The following table holds calculated values. It gives the densities of states near the Fermi level for 10 crystals of space group P3m1. The calculations used revPBE in GPAW. Before these calculations, the structures were relaxed with another method. That method was PBE. The mean atomic mass is not a result of the calculations. It follows from the formula of each crystal.

```
crystal,DOS within 0.2 eV of the Fermi level (states/eV per atom),mean atomic mass (u)
TiCoNiSi6,0.26,37
Al2GaSbN4,0.44,38
Si3GeSn2C4,0.10,44
CaAl2InAs,0.39,57
Si2GeSn,0.09,62
ScInBiN,0.42,96
Mo2GeSn,0.41,96
InCuSn,0.34,99
In2Cu2Bi,0.39,113
InPdSn,0.37,113
```

No crystal in the table has a density of states near the Fermi level above that of Al2GaSbN4, which is 0.44 states/eV per atom. None has a density of states near the Fermi level below that of Si2GeSn, which is 0.09 states/eV per atom. In this table, the mean atomic mass and the density of states near the Fermi level show no clear relation.